Calculated minimum direct gaps of crystals of space group Pm that contain selenium

This table holds calculated values for 7 crystals of space group Pm that contain selenium. It gives their minimum direct gaps. G0W0@PBE in VASP 6.6.1 was used. All structures had been relaxed with PBEsol first. That is a different method from the one used here. The calculations do not give the mean atomic mass. The formula does. Some of these crystals exist only on paper. Calculations of this kind do not show which ones can be made.

```
crystal      minimum direct gap (eV)  mean atomic mass (u)
Na2Sb2TeSe3                     1.50                    82
In4SeS3                         2.04                    79
Ga4TeSeS2                       2.32                    69
Al4TeSeS2                       2.52                    47
Al2In2SeS3                      2.58                    57
Ga4SeS3                         2.89                    57
Al4SeS3                         2.90                    35
```

Crystals with a larger minimum direct gap mostly have a lower mean atomic mass. The tendency does not hold for Ga4SeS3 and Al4TeSeS2. The minimum direct gap of Ga4SeS3 is larger (2.89 eV, against 2.52 eV for Al4TeSeS2). Its mean atomic mass is higher (57 u, against 47 u).

The largest value of the minimum direct gap is 2.90 eV, for Al4SeS3. The smallest is 1.50 eV, for Na2Sb2TeSe3. Compare Ga4SeS3 (minimum direct gap 2.89 eV) with Al4SeS3 (minimum direct gap 2.90 eV). The minimum direct gap is nearly the same. The mean atomic mass is not: 57 u against 35 u.